What follows are the calculated band gaps of 8 crystals that contain gallium. The method was r2SCAN, and the program was GPAW 26.7.0. Unlike the other columns, the mean atomic mass is not a calculated value. It is read off the formula.

| crystal | mean atomic mass (u) | band gap (eV) |
|---|---|---|
| Ga2CdS4 (spinel) | 54 | 1.919 |
| GaCuS2 (P-4m2) | 49 | 0.890 |
| Ga4GeSb2Te (Fmm2) | 90 | 0.445 |
| GaIn3S4 (I-42m) | 68 | 0.362 |
| SrGaSn (P6_3/mmc) | 92 | 0.000 |
| Ca3Ga (Fm-3m) | 47 | 0.000 |
| Ti3Ga (P6_3/mmc) | 53 | 0.000 |
| YGa5Co (P4/mmm) | 71 | 0.000 |

Ga2CdS4 and Ti3Ga have nearly the same mean atomic mass, 54 u and 53 u. Their band gap differs clearly, 1.919 eV against 0.000 eV. Knowing the mean atomic mass of a crystal here says little about its band gap.